Unnamed-code calculations with r2SCAN provided the distance to the site's neighbours and change in volume per atom of the 6 magnesium-doped crystals in the table.

| crystal | crystal structure | defect | mean distance to neighbours (Å) | change in volume (%) |
|---|---|---|---|---|
| SiC | zinc blende | Mg-doped, cell of 54 atoms | 2.0977 | 1.296 |
| Ga2In2AsN3 | R3m | Mg-doped, cell of 32 atoms | 2.1096 | −1.792 |
| AlNi | CsCl type | Mg-doped, cell of 32 atoms | 2.6156 | 2.497 |
| Pt | fcc | Mg-doped, cell of 27 atoms | 2.7565 | −0.176 |
| Au | fcc | Mg-doped, cell of 27 atoms | 2.8853 | −0.090 |
| Ti | hcp | Mg-doped, cell of 36 atoms | 2.9282 | 0.412 |

For these crystals, the distance to the site's neighbours and the change in volume per atom appear unrelated. Mg-doped AlNi has the largest change in volume per atom in the table, 2.497 %. The smallest value, −1.792 %, belongs to Mg-doped Ga2In2AsN3. The distance to the site's neighbours of Mg-doped SiC (2.0977 Å) is close to that of Mg-doped Ga2In2AsN3 (2.1096 Å). Their change in volume per atom, however, differs clearly, at 1.296 % and −1.792 %.